### Computed mean nearest-neighbour distance and surface energy for films with (110) faces that contain platinum

The table lists mean nearest-neighbour distance and surface energy for 16 films with (110) faces that contain platinum, all computed with SevenNet-l3i5 in SevenNet.

```json
[
  {"crystal": "AuPt(110)", "crystal structure": "P4/mmm", "film": "9.9 Å", "mean nearest-neighbour distance (Å)": 2.80, "surface energy (J/m²)": 1.253},
  {"crystal": "PtSn4(110)", "crystal structure": "Ccce", "film": "11.2 Å", "mean nearest-neighbour distance (Å)": 2.75, "surface energy (J/m²)": 0.439},
  {"crystal": "LiMg2Pt(110)", "crystal structure": "Heusler", "film": "6.8 Å", "mean nearest-neighbour distance (Å)": 2.74, "surface energy (J/m²)": 0.643},
  {"crystal": "Pd3Pt2(110)", "crystal structure": "Immm", "film": "9.1 Å", "mean nearest-neighbour distance (Å)": 2.73, "surface energy (J/m²)": 1.138},
  {"crystal": "LiMgPtSn(110)", "crystal structure": "F-43m", "film": "9.1 Å", "mean nearest-neighbour distance (Å)": 2.73, "surface energy (J/m²)": 0.623},
  {"crystal": "LaPtGe(110)", "crystal structure": "I4_1md", "film": "7.6 Å", "mean nearest-neighbour distance (Å)": 2.69, "surface energy (J/m²)": 0.896},
  {"crystal": "Li2PtSb(110)", "crystal structure": "F-43m", "film": "9.0 Å", "mean nearest-neighbour distance (Å)": 2.63, "surface energy (J/m²)": 0.476},
  {"crystal": "AlPt(110)", "crystal structure": "CsCl type", "film": "15.3 Å", "mean nearest-neighbour distance (Å)": 2.62, "surface energy (J/m²)": 0.839},
  {"crystal": "YPt2Ge2(110)", "crystal structure": "P4/nmm", "film": "6.3 Å", "mean nearest-neighbour distance (Å)": 2.60, "surface energy (J/m²)": 0.902},
  {"crystal": "PtRu2(110)", "crystal structure": "C2/m", "film": "7.8 Å", "mean nearest-neighbour distance (Å)": 2.56, "surface energy (J/m²)": 2.389},
  {"crystal": "TiPtGe(110)", "crystal structure": "half-Heusler", "film": "4.2 Å", "mean nearest-neighbour distance (Å)": 2.53, "surface energy (J/m²)": 1.403},
  {"crystal": "CoCuPt2(110)", "crystal structure": "Pmmm", "film": "4.3 Å", "mean nearest-neighbour distance (Å)": 2.52, "surface energy (J/m²)": 1.713},
  {"crystal": "Al2NiPt(110)", "crystal structure": "P4/mmm", "film": "8.4 Å", "mean nearest-neighbour distance (Å)": 2.50, "surface energy (J/m²)": 1.262},
  {"crystal": "FeNi2Pt(110)", "crystal structure": "Pmmm", "film": "8.4 Å", "mean nearest-neighbour distance (Å)": 2.49, "surface energy (J/m²)": 1.860},
  {"crystal": "Fe2NiPt(110)", "crystal structure": "Pmmm", "film": "6.4 Å", "mean nearest-neighbour distance (Å)": 2.48, "surface energy (J/m²)": 2.256},
  {"crystal": "NiPtSi(110)", "crystal structure": "half-Heusler", "film": "5.9 Å", "mean nearest-neighbour distance (Å)": 2.36, "surface energy (J/m²)": 1.344}
]
```

The mean nearest-neighbour distance ranges from 2.36 Å for NiPtSi(110) to 2.80 Å for AuPt(110). The mean nearest-neighbour distance and the surface energy tend to move in opposite directions: larger mean nearest-neighbour distance, lower surface energy. An exception: AuPt(110) has a larger mean nearest-neighbour distance than Li2PtSb(110) (2.80 Å, 2.63 Å), and still its surface energy is higher (1.253 J/m², 0.476 J/m²).